The table below lists the elastic constant C33 and elastic constant C44 of 11 crystals of space group P4/mmm that contain carbon. All values were calculated with MACE-MPA-0 in MACE 0.3.16.

```
crystal    C33 (GPa)  C44 (GPa)
TiCo6AgC2     370.23         68
HfVCN         550.84        133
ZrTaSiC       313.91         64
Ta2NbVC4      706.16        163
YMn2Ge2C      220.59         65
Cr2FeSnC      329.73         85
Mn2FeSnC      294.26         64
TiTaCN        622.20        140
Ti6ZnAlC2     258.70         71
TiNbPC        410.94         88
ZrVSiC        199.70         30
```

The elastic constant C44 and the elastic constant C33 mostly move in the same direction. A crystal with a higher elastic constant C44 usually also has a higher elastic constant C33. Comparing Ti6ZnAlC2 with ZrTaSiC shows an exception. The elastic constant C44 of Ti6ZnAlC2 is higher (71 GPa against 64 GPa), while its elastic constant C33 is lower (258.70 GPa against 313.91 GPa). The elastic constant C44 ranges from 30 GPa for ZrVSiC to 163 GPa for Ta2NbVC4.